### Crystals of space group R3m that contain carbon and their lattice parameter a and formation energy

For 7 crystals of space group R3m that contain carbon I have computed the lattice parameter a and formation energy with PW91, using SIESTA 5.4.2. The results are collected in the table below. The mean atomic mass in the table is not a result of the calculations. It follows directly from the chemical formula.

```
crystal  a (Å)  mean atomic mass (u)  formation energy (eV/atom)
Si2Sn2C  3.970                 61.12                       0.650
SiSn2C5  3.286                 40.70                       1.097
SiC      3.111                 20.05                      -0.258
TiTaCN   3.098                 63.71                      -1.281
TiNbCN   3.095                 41.70                      -1.263
Ti4VCN4  3.000                 31.04                      -1.729
TiVCN    2.981                 31.21                      -1.225
```

On the whole, crystals with a higher formation energy also have a larger lattice parameter a, although the rule is not without exceptions. I note an exception in TiVCN and TiTaCN. Although TiVCN has a higher formation energy (-1.225 eV/atom) than TiTaCN (-1.281 eV/atom), its lattice parameter a of 2.981 Å is smaller than the 3.098 Å found for TiTaCN. The series TiVCN 2.981 Å, TiNbCN 3.095 Å, TiTaCN 3.098 Å differs in a single element, taken from successive rows of one group, and the lattice parameter a grows steadily along it.